Log entry: shear modulus, minimum optical phonon frequency, minimum direct gap and formation energy of crystals of space group Cm

This entry collects shear modulus, minimum optical phonon frequency, minimum direct gap and formation energy of 13 crystals of space group Cm. We calculated everything with PBEsol, using VASP.

```
crystal	shear modulus (GPa)	min. optical phonon at Γ (cm⁻¹)	minimum direct gap (eV)	formation energy (eV/atom)
Bi3SbTe4Se2	20.76	34	0.240	-0.2442
AlGaInSb3	26.48	45	0.267	-0.0944
Zn3CdS4	28.00	50	1.694	-0.7449
CaMg2CdO4	28.54	90	1.929	-2.2749
Al4Sb3As	30.75	49	0.759	-0.1715
Al3InSbAs3	32.91	65	0.847	-0.2730
Ga2InAsP2	41.81	70	0.814	-0.3034
AlGa2SbP2	42.06	70	0.799	-0.3105
Al4AsP3	44.16	86	1.577	-0.5348
Al4GaAsP4	45.51	88	1.721	-0.5099
Lu2NbAlO7	45.96	90	4.132	-3.2423
YScIn2N4	104.63	115	1.280	-0.8910
Sc2AlInN4	134.59	150	1.539	-1.2514
```

The minimum optical phonon frequency of Sc2AlInN4 is highest in the table at 150 cm⁻¹, while that of Bi3SbTe4Se2 is lowest at 34 cm⁻¹. Roughly speaking, minimum optical phonon frequency follows shear modulus: a higher shear modulus mostly goes with a higher minimum optical phonon frequency. AlGa2SbP2 and CaMg2CdO4 don't fit this. The shear modulus of AlGa2SbP2 is higher (42.06 GPa vs. 28.54 GPa), but its minimum optical phonon frequency of 70 cm⁻¹ is lower than the 90 cm⁻¹ of CaMg2CdO4. The 5 crystals that contain antimony have a mean minimum optical phonon frequency of 53 cm⁻¹. For the others the mean is 92 cm⁻¹.